Table of maximum gap near the Fermi level, change in volume per atom and substitution energy for barium-doped crystals

Calculations with r2SCAN in the unnamed code provided the maximum gap near the Fermi level, change in volume per atom and substitution energy of the 18 barium-doped crystals listed here.

| crystal | crystal structure | defect | max. gap near the Fermi level (eV) | change in volume (%) | substitution energy (eV) |
|---|---|---|---|---|---|
| Cs3RbF4 | Pm-3m | Ba-doped, cell of 32 atoms | 5.676 | 3.6 | 0.408 |
| KCaCO3F | P-6m2 | Ba-doped, cell of 28 atoms | 4.739 | 2.5 | 0.824 |
| CaWO4 | I4_1/a | Ba-doped, cell of 24 atoms | 4.729 | 7.3 | 0.656 |
| SrHfO3 | I4/mcm | Ba-doped, cell of 40 atoms | 4.643 | 0.8 | 0.105 |
| LaYO3 | R32 | Ba-doped, cell of 30 atoms | 4.380 | 2.8 | 4.698 |
| ZrO2 | P4_2/nmc | Ba-doped, cell of 48 atoms | 4.264 | 3.5 | 6.940 |
| SrMoO4 | I4_1/a | Ba-doped, cell of 48 atoms | 4.193 | 1.8 | 0.244 |
| MgO2 | Pa-3 | Ba-doped, cell of 48 atoms | 3.966 | 5.0 | 1.852 |
| SrSiO3 | cubic perovskite | Ba-doped, cell of 40 atoms | 3.563 | 1.4 | 1.523 |
| LaTaO4 | Cmc2_1 | Ba-doped, cell of 24 atoms | 3.406 | 1.9 | 4.103 |
| LaN3O6 | R3m | Ba-doped, cell of 50 atoms | 2.620 | 2.7 | 2.954 |
| SrTe | rock salt | Ba-doped, cell of 32 atoms | 2.156 | 1.1 | -0.048 |
| KNbO3 | Amm2 | Ba-doped, cell of 30 atoms | 2.116 | -0.6 | -2.134 |
| SrC2 | I4/mmm | Ba-doped, cell of 24 atoms | 1.998 | 2.7 | 0.352 |
| SrTiO3 | I4/mcm | Ba-doped, cell of 40 atoms | 1.623 | 7.0 | 10.847 |
| Na2Ge3P3 | C2/m | Ba-doped, cell of 32 atoms | 1.231 | 2.5 | -0.354 |
| SrGa2Te4 | Cccm | Ba-doped, cell of 28 atoms | 0.807 | 1.7 | -0.386 |
| KPd2O3 | R-3m | Ba-doped, cell of 48 atoms | 0.402 | 0.5 | -1.822 |

Ba-doped CaWO4 shows the largest change in volume per atom in the table, 7.3 %, while Ba-doped KNbO3 shows the smallest, -0.6 %. The substitution energy and the change in volume per atom tend to rise together: a higher substitution energy usually comes with a larger change in volume per atom. Ba-doped LaTaO4 and Ba-doped Cs3RbF4 run against this tendency. The substitution energy is 4.103 eV for Ba-doped LaTaO4 and 0.408 eV for Ba-doped Cs3RbF4, but the change in volume per atom of Ba-doped LaTaO4, 1.9 %, is smaller than that of Ba-doped Cs3RbF4, 3.6 %. The same holds for Ba-doped LaYO3 relative to Ba-doped CaWO4: the substitution energy is higher for Ba-doped LaYO3 (4.698 eV vs. 0.656 eV), whereas the change in volume per atom is smaller (2.8 % vs. 7.3 %). Of the crystals in the table, 3 contain potassium. Their mean change in volume per atom is 0.8 %, while the others average 3.1 %.